# Calculated density, elastic constant C13 and Young's modulus of crystals of three elements

We calculated the density, elastic constant C13 and Young's modulus of 15 crystals of three elements with MACE-MPA-0+D3(BJ), running MACE, and the values are set out in the table below.

| crystal | structure | density (g/cm³) | C13 (GPa) | Young's modulus (GPa) |
|---|---|---|---|---|
| HfZnO3 | R3c | 8.279 | 74.87 | 195 |
| ScInO3 | R3c | 5.567 | 110.94 | 192 |
| Zr5SiN8 | R-3m | 5.616 | 122.59 | 175 |
| Li7Au2N3 | R-3m | 5.979 | 36.23 | 116 |
| Mg2Zn3O5 | I-4m2 | 4.483 | 117.07 | 113 |
| GaAlP2 | P3m1 | 3.237 | 48.80 | 112 |
| Mo4SeS7 | P3m1 | 5.274 | 18.98 | 107 |
| Mg2TeSe | R-3m | 4.714 | 38.74 | 91 |
| Al2SbP | R3m | 3.583 | 49.94 | 79 |
| SrLi4N2 | I4_1/amd | 2.577 | 29.76 | 71 |
| WMoTe4 | P-6m2 | 8.915 | 13.43 | 71 |
| MoTeSe | P6_3mc | 7.485 | 21.12 | 68 |
| HfSeS | P3m1 | 7.048 | 7.54 | 61 |
| P2Te2Se | R-3m | 5.665 | 24.80 | 51 |
| TiNiCl6 | R3 | 2.895 | 2.20 | 23 |

- Of all the crystals listed, HfZnO3 had the highest Young's modulus and TiNiCl6 the lowest.
- As a tendency, the Young's modulus increased along with the elastic constant C13 across the table.
- This did not hold for Al2SbP and Li7Au2N3. The elastic constant C13 of Al2SbP was higher (49.94 GPa against 36.23 GPa), while its Young's modulus was lower (79 GPa against 116 GPa).
- The comparison of SrLi4N2 with Mo4SeS7 gave one more exception. In spite of the higher elastic constant C13 of SrLi4N2, 29.76 GPa compared with 18.98 GPa, its Young's modulus of 71 GPa was lower than the 107 GPa of Mo4SeS7.
- Splitting the table into the 3 crystals that contain oxygen and the rest gave mean values of the Young's modulus of 167 GPa and 85 GPa, respectively.